Listed: 15 crystals that contain sulfur, with their volume per atom, minimum direct gap and density from r2SCAN-L calculations in VASP 6.6.1.

| crystal | structure | volume per atom (Å³) | minimum direct gap (eV) | density (g/cm³) |
|---|---|---|---|---|
| MgS | wurtzite | 22.24 | 3.974 | 2.1 |
| MgS | R3m | 22.25 | 3.970 | 2.1 |
| MgS | P6_3mc | 22.26 | 3.959 | 2.1 |
| Ca2MgS3 | Cc | 27.47 | 3.899 | 2.0 |
| ZnBeS2 | R3m | 16.96 | 3.562 | 3.4 |
| ZnBeS2 | I-42d | 16.80 | 3.455 | 3.4 |
| Mg2SeS | R-3m | 18.71 | 3.201 | 3.5 |
| Sr2SeS | R-3m | 28.92 | 3.064 | 4.1 |
| SiS2 | P3_221 | 21.34 | 2.819 | 2.4 |
| Ba2SeS | R-3m | 34.37 | 2.450 | 4.7 |
| GeS2 | P4_12_12 | 23.68 | 2.345 | 3.2 |
| MgCdS2 | P-3m1 | 19.06 | 1.840 | 4.4 |
| Cu2SiS3 | Cmc2_1 | 17.54 | 1.627 | 4.0 |
| Ga2SiS | I-42d | 21.59 | 1.597 | 3.8 |
| PbS | rock salt | 26.74 | 0.707 | 7.4 |

In most cases, the crystal with the larger minimum direct gap has the lower density. This does not hold for Ba2SeS and Ga2SiS. The minimum direct gap of Ba2SeS, 2.450 eV, exceeds the 1.597 eV of Ga2SiS, but the density of Ba2SeS is higher: 4.7 g/cm³ against 3.8 g/cm³. Another exception follows from the values. Minimum direct gap: Mg2SeS 3.201 eV, GeS2 2.345 eV. Density: Mg2SeS 3.5 g/cm³, GeS2 3.2 g/cm³. Thus Mg2SeS has the larger minimum direct gap of the two, while its density is higher.